# Computed bulk modulus and volume per atom of crystals that contain aluminium

Calculations with PBEsol, performed in VASP, yield the bulk modulus and volume per atom of the 10 crystals that contain aluminium listed below.

```
crystal         structure  bulk modulus (GPa)  volume per atom (Å³)
Al2GaInSb2As2        Fmm2               57.56                  27.1
AlIn2As2N            Imm2               80.32                  21.0
Al3CuP2Se2          P-4m2               79.03                  20.9
Al3Pb          Cu3Au type               56.85                  20.7
AlGa3P3N              R3m              100.03                  17.6
AlCuRu2              Pmm2              228.25                  13.1
Sc5AlN6               R32              174.19                  12.7
AlFe            CsCl type              190.69                  11.5
LaAlO3               R-3c              196.16                  10.8
Al3InB2N6              P1              231.99                   9.3
```

The bulk modulus ranges from 56.85 GPa for Al3Pb to 231.99 GPa for Al3InB2N6. Crystals with a larger volume per atom tend to have a lower bulk modulus. A counterexample is provided by AlIn2As2N and Al3Pb. The volume per atom is 21.0 Å³ for AlIn2As2N and 20.7 Å³ for Al3Pb, so that of AlIn2As2N is larger. The bulk modulus is 80.32 GPa for AlIn2As2N and 56.85 GPa for Al3Pb, so that of AlIn2As2N is higher.